The following table gathers 7 crystals that contain bismuth, together with their formation energy and density as calculated at the SOGGA11 level in VASP.

```
crystal  structure  formation energy (eV/atom)  density (g/cm³)
ThBi     CsCl type                       -0.54            12.76
ThBi     NiAs type                       -0.51            10.83
Lu2BiN      P4/nmm                       -1.32            10.63
ThBi          R-3m                       -0.26            12.72
CaAlBiO     P6_3mc                       -1.41             5.13
Lu2BiP      P4/nmm                       -1.07             8.28
Lu2BiAs     P4/nmm                       -0.94             8.44
```

The formation energy ranges from -1.41 eV/atom for CaAlBiO up to -0.26 eV/atom for ThBi (R-3m). Crystals with a higher formation energy tend to have a higher density as well. Contrary to this tendency, ThBi (NiAs type) has a higher formation energy than ThBi (CsCl type) (-0.51 eV/atom against -0.54 eV/atom), while its density is lower (10.83 g/cm³ against 12.76 g/cm³). Grouping the crystals gives the following means for the formation energy: -0.44 eV/atom for the 3 that contain thorium, and -1.19 eV/atom for the remainder. If we follow one element down its group of the periodic table, keeping the rest fixed, the formation energy rises at each step: Lu2BiN -1.32 eV/atom, Lu2BiP -1.07 eV/atom, Lu2BiAs -0.94 eV/atom.